For 10 crystals that contain selenium, density, mean nearest-neighbour distance and formation energy were calculated with PBEsol, using VASP 6.6.1. The table gives the results. Unlike the other columns, the mean atomic mass needs no calculation. The formula fixes it.

| crystal | structure | mean atomic mass (u) | density (g/cm³) | mean nearest-neighbour distance (Å) | formation energy (eV/atom) |
|---|---|---|---|---|---|
| Cs2CdSeSO6 | R-3m | 53.2 | 4.9 | 1.97 | -1.478 |
| Zr2Pb3Se7 | I4/mmm | 113.1 | 6.8 | 2.71 | -0.673 |
| GeSeS | Pc | 61.2 | 4.0 | 2.28 | -0.276 |
| BaZrSe3 | Pnma | 93.1 | 5.8 | 2.76 | -1.684 |
| FePdAs2Se2 | P2_1 | 78.3 | 7.8 | 2.35 | -0.413 |
| NaAlSe2 | I-42d | 52.0 | 3.3 | 2.52 | -1.004 |
| CdCu2SnSe4 | Aem2 | 84.3 | 5.8 | 2.43 | -0.282 |
| CdPbSe2 | Pmn2_1 | 119.4 | 7.5 | 2.82 | -0.460 |
| SnPb2TeSe2 | P-3m1 | 136.4 | 7.7 | 3.05 | -0.442 |
| AlIn3Ag4Se8 | C2 | 89.7 | 5.6 | 2.54 | -0.417 |

The density ranges from 3.3 g/cm³ for NaAlSe2 to 7.8 g/cm³ for FePdAs2Se2. Crystals with a higher density mostly have a higher mean atomic mass as well. FePdAs2Se2 and Zr2Pb3Se7 go against this. FePdAs2Se2 has the higher density (7.8 g/cm³ against 6.8 g/cm³), yet its mean atomic mass is lower: 78.3 u against 113.1 u. More room per atom explains why Zr2Pb3Se7 falls below FePdAs2Se2 in density. The volume per atom is 27.60 Å³ for Zr2Pb3Se7 and 16.66 Å³ for FePdAs2Se2. With density equal to mean atomic mass over volume per atom, this outweighs the heavier atoms of Zr2Pb3Se7. Split the table into the 3 crystals that contain lead and the rest. The mean density is 7.3 g/cm³ in the first group and 5.3 g/cm³ in the second.